Here we look at 11 crystals of space group I4/mmm. Their density of states near the Fermi level and volume per atom were calculated in SIESTA with optB88-vdW, and the table below shows the results. Unlike the other columns, the mean atomic mass was not calculated but simply follows from the formula of each crystal.

```
crystal   DOS within 0.2 eV of the Fermi level (states/eV per atom)  volume per atom (Å³)  mean atomic mass (u)
VSi2                                                           0.42                13.138                    36
NbSi2                                                          0.33                15.204                    50
LuNi2B2C                                                       0.50                10.674                    54
MoN                                                            0.49                11.829                    55
SrNi2Ge2                                                       0.66                18.185                    70
TaSi2                                                          0.29                15.069                    79
WSi2                                                           0.09                13.975                    80
SrRu2As2                                                       0.38                20.237                    88
BaRu2As2                                                       0.38                21.866                    98
PdPb2                                                          0.62                25.550                   174
PdBi2                                                          0.42                25.881                   175
```

Of all the crystals here, PdBi2 has the largest volume per atom (25.881 Å³), while LuNi2B2C has the smallest (10.674 Å³). On the whole, the mean atomic mass rises along with the volume per atom: where the volume per atom is larger, the mean atomic mass is usually higher too. You can see an exception in VSi2 and LuNi2B2C: VSi2 has the larger volume per atom of the two, 13.138 Å³ compared with 10.674 Å³, and still its mean atomic mass (36 u) is lower than that of LuNi2B2C (54 u). The 4 crystals that contain silicon have a mean volume per atom of 14.347 Å³, while the others average 19.175 Å³.